The minimum optical phonon frequency, maximum zone-centre phonon frequency without LO shift, mean nearest-neighbour distance and density of states near the Fermi level of 13 crystals of three elements were calculated with PBEsol, using the unnamed code, and are given in the table.

```
crystal,structure,min. optical phonon at Γ (cm⁻¹),"max. phonon at Γ, no LO shift (cm⁻¹)",mean nearest-neighbour distance (Å),DOS within 0.2 eV of the Fermi level (states/eV per atom)
Sc2AsS,R-3m,191,307.70,2.63,0.4
NbMoSi,Fmmm,146,459.47,2.56,0.8
ZrHfMo4,F-43m,139,338.31,2.81,0.5
TaWC,R3m,136,694.04,2.13,0.5
LuCo3B2,P6/mmm,136,642.72,2.18,0.5
Al3NiAg,P3m1,131,372.83,2.47,0.2
Nb5CN4,I4/m,89,675.70,2.16,0.4
Nb2AlN,P6_3/mmc,86,624.32,2.34,0.3
LiIn2Sn,Heusler,77,173.54,3.15,0.6
V2Zn5In,C222,64,244.55,2.66,0.6
ThAl2Au2,P4/nmm,57,347.53,2.68,0.4
SrSn2Sb2,P-3m1,35,127.87,3.06,0.6
NbRuO4,Cmmm,-185,688.08,2.00,0.7
```

- Maximum zone-centre phonon frequency without LO shift is highest for TaWC (694.04 cm⁻¹) and lowest for SrSn2Sb2 (127.87 cm⁻¹).
- On the whole, mean nearest-neighbour distance runs against maximum zone-centre phonon frequency without LO shift: the higher the maximum zone-centre phonon frequency without LO shift, the smaller the mean nearest-neighbour distance, with exceptions.
- ZrHfMo4 and V2Zn5In go against this: ZrHfMo4 has the higher maximum zone-centre phonon frequency without LO shift (338.31 cm⁻¹ against 244.55 cm⁻¹) but the larger mean nearest-neighbour distance (2.81 Å against 2.66 Å).
- Maximum zone-centre phonon frequency without LO shift averages 611.89 cm⁻¹ over the 4 crystals that contain niobium and 361.01 cm⁻¹ over the remaining ones.

Where the table lists a negative frequency, the mode is imaginary, and the structure is not stable in this form.